# Results for crystals that contain indium: band gap and effective hole mass

Calculations with LDA in VASP 6.6.1 gave the band gap and effective hole mass of 9 crystals that contain indium. These values are collected in the table. The geometries were not relaxed in these runs. They had been relaxed with PBEsol before. The column of mean atomic mass is not output of the calculations. It is taken from the formula.

| crystal | structure | band gap (eV) | hole mass (mₑ) | mean atomic mass (u) |
|---|---|---|---|---|
| ScZnInO4 | R3m | 1.81 | 1.920 | 41 |
| AlGaIn2O6 | R3 | 2.15 | 1.911 | 42 |
| AlIn2B3N6 | P31m | 2.02 | 0.688 | 31 |
| ScInN2 | Pm | 1.38 | 0.569 | 47 |
| Sc3In2N5 | Immm | 1.01 | 0.437 | 43 |
| ScInN2 | P-3m1 | 0.58 | 0.406 | 47 |
| AlGaInP3 | C222_1 | 1.44 | 0.228 | 51 |
| AlGa2In2P5 | Imm2 | 1.14 | 0.199 | 55 |
| Al2In6SbAsP6 | Cm | 0.43 | 0.133 | 70 |

The effective hole mass is largest for ScZnInO4 and smallest for Al2In6SbAsP6. The values are 1.920 mₑ and 0.133 mₑ. Where the effective hole mass is larger, the mean atomic mass is mostly lower. ScZnInO4 and AlIn2B3N6 break the tendency. With 1.920 mₑ, the effective hole mass of ScZnInO4 is larger than the 0.688 mₑ of AlIn2B3N6. Its mean atomic mass, 41 u, is higher than the 31 u of AlIn2B3N6. With LDA, calculated band gaps tend to be too small.